Table of calculated formation energies: crystals of space group Cm that contain bismuth

Using Quantum ESPRESSO 7.5 with PBEsol, we calculated the formation energies of 18 crystals of space group Cm that contain bismuth. The table summarizes the values. The mean atomic mass is taken from the formula of each crystal and was not calculated.

```
crystal	formation energy (eV/atom)	mean atomic mass (u)
Sc2AlBiO6	-2.76	42
Sc2InBiO6	-2.45	51
AlBiO3	-2.15	57
ScBiO3	-2.32	60
Mg6BiSb3	-0.34	72
InBiO3	-1.35	74
LaBi3O8	-1.46	74
WMoBiP3	-0.17	97
In4BiSbP2	-0.03	106
Ni3Sn2Bi2	-0.13	119
Ge2BiSbTe5	-0.08	124
BiSb3Te4Se2	-0.18	124
In5BiSb4	-0.04	127
In2Ag2Bi	0.07	131
Bi4Te3S3	-0.27	131
Ga6Bi5Sb	0.03	132
In5Ag3Au2Bi2	0.01	142
Bi3SbTe5Se	-0.21	147
```

The mean atomic mass and the formation energy mostly move in the same direction. A crystal with a higher mean atomic mass usually also has a higher formation energy. Comparing Bi3SbTe5Se with In4BiSbP2 shows an exception. The mean atomic mass of Bi3SbTe5Se is higher (147 u against 106 u), while its formation energy is lower (-0.21 eV/atom against -0.03 eV/atom). The highest formation energy in the table belongs to In2Ag2Bi (0.07 eV/atom), and the lowest belongs to Sc2AlBiO6 (-2.76 eV/atom).

It should be kept in mind that some of these crystals exist only on paper. Calculations like these cannot show whether they can be made.